This table covers 8 crystals of four elements. For each crystal it gives degree of spin polarisation near the Fermi level, maximum atomic spin moment and density. The values come from PBE calculations run in GPAW 26.7.0.

```
crystal      structure  degree of spin polarisation (%)  max. spin moment of an atom (μB)  density (g/cm³)
Ti3Co3Si2Ge        P-6                             5.29                               0.1             6.26
CeTi2Ge2Sb        P4mm                            44.02                               0.7             6.42
KTiTeO            Pmm2                            81.33                               0.8             3.49
TaMnMoP3            R3                             6.02                               1.0             8.18
Ba2CaOsO6        Fm-3m                            84.08                               1.2             6.65
ZrHfCrN3          P3m1                             5.62                               2.0             9.29
FeCo3Ni3Pt        P4mm                            66.66                               2.7            10.70
Mn2GaAg4Sn        R-3m                            17.43                               3.8             8.59
```

Crystals with a higher density mostly have a larger maximum atomic spin moment as well. Compare Ti3Co3Si2Ge with KTiTeO. The density is 6.26 g/cm³ for Ti3Co3Si2Ge and 3.49 g/cm³ for KTiTeO, so it is higher for Ti3Co3Si2Ge. The maximum atomic spin moment is 0.1 μB for Ti3Co3Si2Ge and 0.8 μB for KTiTeO, which is smaller for Ti3Co3Si2Ge. The highest density in the table is that of FeCo3Ni3Pt, 10.70 g/cm³. The lowest is that of KTiTeO, 3.49 g/cm³. Averaged over the 3 crystals that contain titanium, the density is 5.39 g/cm³. Averaged over the others, it is 8.68 g/cm³.